# Values of mean nearest-neighbour distance and surface energy across films that contain tungsten

The table below holds the mean nearest-neighbour distance and surface energy of 13 films that contain tungsten, obtained from PET-OMAD-S calculations performed in UPET 0.3.1.

| crystal | crystal structure | film | mean nearest-neighbour distance (Å) | surface energy (J/m²) |
|---|---|---|---|---|
| Ta2W(010) | Fmmm | 11.5 Å | 2.74 | 2.797 |
| WMo2(001) | Fmmm | 20.2 Å | 2.68 | 3.000 |
| TaWMo(110) | I4mm | 11.2 Å | 2.67 | 3.118 |
| Ta3WMo2(010) | Amm2 | 9.6 Å | 2.62 | 3.408 |
| TaW2Mo2(010) | Fmm2 | 4.5 Å | 2.59 | 2.987 |
| W2MoSi6(001) | Immm | 9.7 Å | 2.56 | 2.842 |
| CuW(110) | P4/mmm | 11.2 Å | 2.56 | 2.696 |
| WMo6(001) | C2/m | 5.2 Å | 2.52 | 3.301 |
| WAs(110) | I4_1md | 5.9 Å | 2.52 | 1.418 |
| ZrWC2(11-20) | P-6m2 | 6.1 Å | 2.10 | 2.664 |
| WB(110) | I4_1/amd | 5.5 Å | 2.07 | 2.774 |
| WO2(001) | rutile | 5.3 Å | 1.91 | 1.537 |
| NbWO4(100) | I-4m2 | 4.0 Å | 1.87 | 1.054 |

Among these crystals, the surface energy of Ta3WMo2(010) is highest, at 3.408 J/m². That of NbWO4(100) is lowest, at 1.054 J/m². A higher surface energy mostly goes with a larger mean nearest-neighbour distance.

WMo6(001) departs from this trend: its surface energy of 3.301 J/m² exceeds the 2.797 J/m² of Ta2W(010), yet its mean nearest-neighbour distance of 2.52 Å is smaller than the 2.74 Å of Ta2W(010). A further exception is WB(110): its surface energy is higher than that of WAs(110) (2.774 J/m² against 1.418 J/m²), yet its mean nearest-neighbour distance is smaller (2.07 Å against 2.52 Å).